Crystals that contain aluminium: band gaps

For 20 crystals that contain aluminium, the table gives band gaps. The values come from LDA calculations that I run in SIESTA. I relaxed the crystal structures beforehand with PBEsol, a different method from the one behind these values. No calculation goes into the mean atomic mass. The formula fixes it.

```
crystal,band gap (eV),mean atomic mass (u)
YAlO3 (Pnma),5.631,32.8
Al2BN3 (P6_3mc),4.285,17.8
SrHfAl2O6 (R32),3.721,41.6
AlGaB2N4 (P3m1),3.106,21.8
Sc2AlGaO6 (P-6m2),3.100,28.3
MgAlGaO4 (R3m),2.908,26.4
AlGa3P4 (P-43m),1.462,45.0
YAl2InN4 (P2/m),1.252,39.2
Al4Sb3P (Pmm2),0.563,63.0
Al2GaBAs4 (Cm),0.348,54.3
AlInSbP (Pmm2),0.315,73.6
Al2Ga2SbAsP2 (Pm),0.256,56.5
AlCoPt (half-Heusler),0.000,93.7
AlB3Sb2N2 (P3m1),0.000,41.4
AlIn (Fd-3m),0.000,70.9
TaAl2Ni (I4/mmm),0.000,73.4
Sc2V2AlGaAs2 (P2_1),0.000,54.8
AlPt (P4/mmm),0.000,111.0
TiTa8AlC6 (P-6m2),0.000,99.7
AlCoRu (half-Heusler),0.000,62.3
```

- I see a tendency for the band gap to be smaller in crystals whose mean atomic mass is higher.
- Al4Sb3P and AlB3Sb2N2 go against this: Al4Sb3P has the higher mean atomic mass (63.0 u against 41.4 u), yet its band gap is larger, 0.563 eV against 0.000 eV.
- Another exception comes from AlInSbP and Sc2V2AlGaAs2. The mean atomic mass of AlInSbP is higher, at 73.6 u compared with 54.8 u for Sc2V2AlGaAs2, but AlInSbP still shows a band gap of 0.315 eV, which is larger than the 0.000 eV of Sc2V2AlGaAs2.
- The mean atomic mass hardly separates SrHfAl2O6 (41.6 u) from AlB3Sb2N2 (41.4 u), while the band gap does: 3.721 eV for SrHfAl2O6, 0.000 eV for AlB3Sb2N2.
- The crystals that contain oxygen (4 of them) have a mean band gap of 3.840 eV, the others one of 0.724 eV.

Keep in mind that calculations like these say nothing about whether each crystal can be made. Some exist only on paper.